Ionisation energy, electron affinity and band gap for a set of films that contain arsenic

This table records the ionisation energy, electron affinity and band gap calculated for 20 films that contain arsenic. VASP 6.6.1 was used with PBE+D3(BJ) throughout. The calculations used structures previously relaxed with PBE.

| crystal | crystal structure | film | ionisation energy (eV) | electron affinity (eV) | band gap (eV) |
|---|---|---|---|---|---|
| Al4InAs2P3(010) | Cm | 4.0 Å | 5.72 | 3.7 | 2.035 |
| Al2AsP(11-20) | P3m1 | 7.9 Å | 5.66 | 3.8 | 1.827 |
| Al4AsP3(11-20) | R3m | 7.9 Å | 5.63 | 4.3 | 1.329 |
| Al3Ga2As3P2(100) | Imm2 | 4.0 Å | 5.61 | 3.7 | 1.938 |
| Al5As2P3(11-20) | R3m | 7.9 Å | 5.57 | 4.3 | 1.281 |
| GaAlAs2(11-20) | R3m | 4.1 Å | 5.42 | 3.7 | 1.739 |
| AlAs(10-10) | wurtzite | 7.0 Å | 5.39 | 3.8 | 1.615 |
| Al2InAsP2(010) | – | 12 Å, As at the surface | 5.30 | 4.3 | 1.027 |
| Al2GaAs3(100) | Imm2 | 8.1 Å | 5.23 | 4.1 | 1.145 |
| AlGa2SbAs2(11-20) | P3m1 | 4.2 Å | 5.20 | 3.8 | 1.440 |
| AlIn2SbAs2(11-20) | P3m1 | 4.4 Å | 5.17 | 3.7 | 1.517 |
| In2AsP(11-20) | P3m1 | 10.7 Å | 5.13 | 4.2 | 0.962 |
| AlGa2As3(11-20) | P3m1 | 8.1 Å | 5.10 | 4.0 | 1.106 |
| GaAs(110) | zinc blende | 6.1 Å | 5.01 | 4.7 | 0.352 |
| AlBAs2(11-20) | R3m | 9.3 Å | 4.92 | 4.5 | 0.429 |
| InAs(110) | zinc blende | 13.1 Å | 4.85 | 4.4 | 0.489 |
| Ga3Sb2As(100) | Imm2 | 8.6 Å | 4.67 | 4.0 | 0.694 |
| Ga3SbAs2(010) | Imm2 | 18.8 Å | 4.56 | 4.2 | 0.343 |
| Li3As(110) | Fm-3m | 6.5 Å | 4.16 | 3.4 | 0.711 |
| Na2LiGaAs2(110) | Cmce | 13.9 Å | 4.12 | 3.4 | 0.709 |

In most cases, a higher ionisation energy went with a larger band gap. One counterexample was GaAs(110), whose ionisation energy of 5.01 eV was higher than that of Li3As(110), at 4.16 eV. Its band gap, 0.352 eV, was nevertheless smaller than the 0.711 eV found for Li3As(110). A further exception was found for Al4AsP3(11-20) and GaAlAs2(11-20): Al4AsP3(11-20) had the higher ionisation energy (5.63 eV against 5.42 eV), yet its band gap was smaller than that of GaAlAs2(11-20) (1.329 eV against 1.739 eV). Of the crystals in the table, 13 contain aluminium. Their band gap averaged 1.418 eV, whereas the others averaged 0.609 eV. The band gap ranged from 0.343 eV for Ga3SbAs2(010) to 2.035 eV for Al4InAs2P3(010).